Calculated minimum direct gap and electron affinity of films with (100) faces

This table gathers minimum direct gap and electron affinity for 15 films with (100) faces. All of them came from r2SCAN+D3(BJ)-ATM calculations run in the unnamed code.

```
crystal,crystal structure,film,minimum direct gap (eV),electron affinity (eV)
CaSO4(100),Cmcm,10.5 Å,6.6,1.31
Li2MgZrO4(100),I-4m2,10.5 Å,3.6,1.84
SrCl2(100),Pnnm,9.9 Å,5.8,1.99
BaZrO3(100),I4/mcm,9.0 Å,4.2,2.05
MgH2(100),rutile,6.7 Å,4.1,2.39
Sr2ZrTiO6(100),I4/m,11.1 Å,3.4,2.94
Sr2ZnCu2S2O2(100),I4/mmm,7.9 Å,1.2,3.02
MgGeN2(100),Pna2_1,5.5 Å,1.9,3.21
SrCu2S2(100),I4/mmm,11.2 Å,0.6,3.28
Mg2ZnCd2S5(100),Imm2,4.0 Å,3.0,3.35
SrAlGaSe4(100),P4/nbm,7.7 Å,3.0,3.50
AlGa2As3(100),Imm2,8.0 Å,1.6,4.00
BiVO4(100),I4_1/amd,7.3 Å,3.4,4.24
Ag2S3(100),Fdd2,12.0 Å,1.2,4.40
Ga2InAs3(100),Imm2,6.1 Å,1.1,4.58
```

The largest electron affinity belonged to Ga2InAs3(100) (4.58 eV), the smallest to CaSO4(100) (1.31 eV). Broadly, the crystals with the larger electron affinities were those with the smaller minimum direct gaps.

One exception was BiVO4(100) compared with Sr2ZnCu2S2O2(100). Its electron affinity was larger, at 4.24 eV versus 3.02 eV, but its minimum direct gap, at 3.4 eV, was larger than the 1.2 eV of Sr2ZnCu2S2O2(100). The mean electron affinity was 4.03 eV for the 3 crystals that contain gallium and 2.83 eV for the remainder.